Calculated volume per atom and minimum direct gap of crystals of space group R-3c

Using VASP at the r2SCAN level, the volume per atom and minimum direct gap were computed for 10 crystals of space group R-3c, and the table below reports them. The mean atomic mass listed here is derived from the formula, not computed by the workflow.

```
crystal  volume per atom (Å³)  mean atomic mass (u)  minimum direct gap (eV)
FeBO3                   9.020                    23                    1.674
FeF3                   12.470                    28                    2.835
CaGeO3                 14.424                    32                    3.497
LaCoO3                 11.025                    49                    0.573
K6Br4O                 32.461                    52                    2.184
LuScO3                 13.420                    54                    3.513
In2O3                  12.815                    56                    1.815
LaCrS3                 20.285                    57                    0.770
Rb6Br4O                37.275                    77                    1.993
Lu2Te3                 33.862                   147                    1.674
```

Of the crystals in the table, Rb6Br4O has the largest volume per atom, at 37.275 Å³, and FeBO3 the smallest volume per atom, at 9.020 Å³. The two properties tend to move together: where the mean atomic mass is higher, the volume per atom is usually larger too. The comparison between In2O3 and CaGeO3 departs from this pattern, since In2O3 has the higher mean atomic mass, 56 u against 32 u, while its volume per atom is smaller, 12.815 Å³ against 14.424 Å³.